### Data on crystals of three elements: volume per atom, maximum atomic spin moment and formation energy

This table collects the calculated volume per atom, maximum atomic spin moment and formation energy of 8 crystals of three elements. All values come from PBE+U calculations carried out in VASP 6.6.1.

| crystal | structure | volume per atom (Å³) | max. spin moment of an atom (μB) | formation energy (eV/atom) |
|---|---|---|---|---|
| Li4Mn3O6 | P1 | 10.6 | 4.54 | −2.094 |
| Mn3Fe9O16 | Pmm2 | 11.5 | 4.56 | −1.780 |
| VAg3O4 | C2/c | 15.4 | 0.00 | −1.250 |
| EuGa2Cu4 | I4/mcm | 16.6 | 6.74 | −0.228 |
| Cs3Co2F7 | Fmmm | 18.1 | 2.78 | −2.670 |
| Eu2PdSi3 | P6/mmm | 22.5 | 6.71 | −0.679 |
| Gd3Co2Sn7 | P-1 | 23.6 | 6.94 | −0.449 |
| Eu2CuHg8 | P4/mmm | 26.7 | 6.75 | −0.260 |

Of the crystals listed, Gd3Co2Sn7 has the largest maximum atomic spin moment (6.94 μB) and VAg3O4 the smallest maximum atomic spin moment (0.00 μB). Crystals with a larger maximum atomic spin moment tend to have a higher formation energy as well.

Compare Li4Mn3O6 with VAg3O4: the maximum atomic spin moment is 4.54 μB for Li4Mn3O6 and 0.00 μB for VAg3O4, so larger for Li4Mn3O6, whereas the formation energy of Li4Mn3O6, −2.094 eV/atom, is lower than that of VAg3O4, −1.250 eV/atom. For the 3 crystals that contain europium, the maximum atomic spin moment averages 6.73 μB. The remaining entries average 3.76 μB.